# A table of crystals that contain rubidium and their band gap and volume per atom

We calculated the band gap and volume per atom for 11 crystals that contain rubidium with r2SCAN in VASP, and the results are listed below. The mean atomic mass in the table is not a result of the calculations. It follows directly from the chemical formula.

```
crystal	mean atomic mass (u)	band gap (eV)	volume per atom (Å³)
Rb2NbVO6 (Fm-3m)	41	0.852	12.31
Rb2SnI4BrCl (I4mm)	101	0.759	40.54
Rb2SeBr6 (Fm-3m)	81	1.950	33.31
RbYTeO (Pmm2)	79	0.529	33.66
Rb2KVO8 (I-42m)	32	1.520	15.28
RbBe2BO3F2 (R32)	22	6.784	12.48
Rb3Bi (Fm-3m)	116	0.549	45.62
RbO (zinc blende)	51	0.000	31.20
Rb2PtCl4 (P4/mmm)	73	2.231	32.41
Rb2CaH4 (I4/mmm)	31	3.775	21.23
RbCoF3 (P4/mmm)	40	0.000	13.73
```

As a general tendency, the volume per atom is larger where the mean atomic mass is higher. Rb2NbVO6 and Rb2CaH4 go against this. With 41 u, Rb2NbVO6 has the higher mean atomic mass (for Rb2CaH4 it is 31 u), but the volume per atom of Rb2NbVO6, 12.31 Å³, is smaller than that of Rb2CaH4, 21.23 Å³. The largest volume per atom belongs to Rb3Bi (45.62 Å³), and the smallest to Rb2NbVO6 (12.31 Å³).

Keep in mind that calculations like these don't tell us whether all of these crystals can actually be made. Some of them exist only on paper.